Calculations with PBEsol in VASP provide the density, formation energy and volume per atom of 12 crystals that contain molybdenum, which are set out in the table below.

```json
[
  {"crystal": "WMo3", "structure": "R-3m", "density (g/cm³)": 12.67, "formation energy (eV/atom)": -0.0045, "volume per atom (Å³)": 15.451},
  {"crystal": "NbRu6Mo", "structure": "P-6m2", "density (g/cm³)": 11.77, "formation energy (eV/atom)": -0.0825, "volume per atom (Å³)": 14.024},
  {"crystal": "Zr2HfMoN4", "structure": "Pmm2", "density (g/cm³)": 9.50, "formation energy (eV/atom)": -1.5659, "volume per atom (Å³)": 11.206},
  {"crystal": "Mo6BC3", "structure": "Amm2", "density (g/cm³)": 9.47, "formation energy (eV/atom)": 0.0529, "volume per atom (Å³)": 10.922},
  {"crystal": "HfMoAs4", "structure": "Cm", "density (g/cm³)": 8.88, "formation energy (eV/atom)": -0.5242, "volume per atom (Å³)": 17.896},
  {"crystal": "ZrMo2", "structure": "cubic Laves", "density (g/cm³)": 8.79, "formation energy (eV/atom)": -0.1328, "volume per atom (Å³)": 17.829},
  {"crystal": "NbMoSi", "structure": "Fmmm", "density (g/cm³)": 7.98, "formation energy (eV/atom)": -0.4825, "volume per atom (Å³)": 15.046},
  {"crystal": "Zr5MoN6", "structure": "P-6m2", "density (g/cm³)": 7.70, "formation energy (eV/atom)": -1.6180, "volume per atom (Å³)": 11.435},
  {"crystal": "ZrMoTe8", "structure": "P422", "density (g/cm³)": 6.98, "formation energy (eV/atom)": -0.3611, "volume per atom (Å³)": 28.726},
  {"crystal": "Ti4Ni2WMoSi8", "structure": "Cm", "density (g/cm³)": 6.07, "formation energy (eV/atom)": -0.5204, "volume per atom (Å³)": 13.902},
  {"crystal": "CrW2MoO12", "structure": "Imm2", "density (g/cm³)": 5.39, "formation energy (eV/atom)": -1.9396, "volume per atom (Å³)": 13.634},
  {"crystal": "NaMoO3F", "structure": "P2_1/m", "density (g/cm³)": 3.79, "formation energy (eV/atom)": -2.2710, "volume per atom (Å³)": 13.594}
]
```

The highest formation energy in the table is found for Mo6BC3, namely 0.0529 eV/atom, and the lowest for NaMoO3F, namely -2.2710 eV/atom. On the whole, crystals with a higher formation energy also tend to have a higher density, although the tendency is not without exceptions. The comparison between ZrMoTe8 and Zr2HfMoN4 does not fit this picture. The formation energy of ZrMoTe8 is -0.3611 eV/atom, higher than the -1.5659 eV/atom of Zr2HfMoN4, but the density of ZrMoTe8 is lower, at 6.98 g/cm³ compared with 9.50 g/cm³.